Densities of states near the Fermi level for crystals that contain gold

Calculations with MS-B86bl in VASP 6.6.1 supplied the densities of states near the Fermi level shown here for 7 crystals that contain gold. All crystal structures had been relaxed with r2SCAN before these calculations. The mean atomic mass needs no calculation beyond the formula itself.

| crystal | DOS within 0.2 eV of the Fermi level (states/eV per atom) | mean atomic mass (u) |
|---|---|---|
| TiAu4 (I4/m) | 0.608 | 167.15 |
| Au3BiTe4 (C2/m) | 0.337 | 163.79 |
| InAu3Sb2 (I4/mmm) | 0.414 | 158.21 |
| Au3BiSe4 (C2/m) | 0.252 | 139.47 |
| AuSn4 (Ccce) | 0.431 | 134.36 |
| Au3BiS4 (C2/m) | 0.164 | 116.02 |
| Zr4AgAu (P4/mmm) | 0.498 | 111.62 |

No clear relation between density of states near the Fermi level and mean atomic mass appears in this table. For Au3BiS4 0.164 states/eV per atom, Au3BiSe4 0.252 states/eV per atom, Au3BiTe4 0.337 states/eV per atom, where one element moves down its group, the density of states near the Fermi level goes up at every step. Of the entries, 3 contain bismuth. Their mean density of states near the Fermi level is 0.251 states/eV per atom, against 0.488 states/eV per atom for the remainder.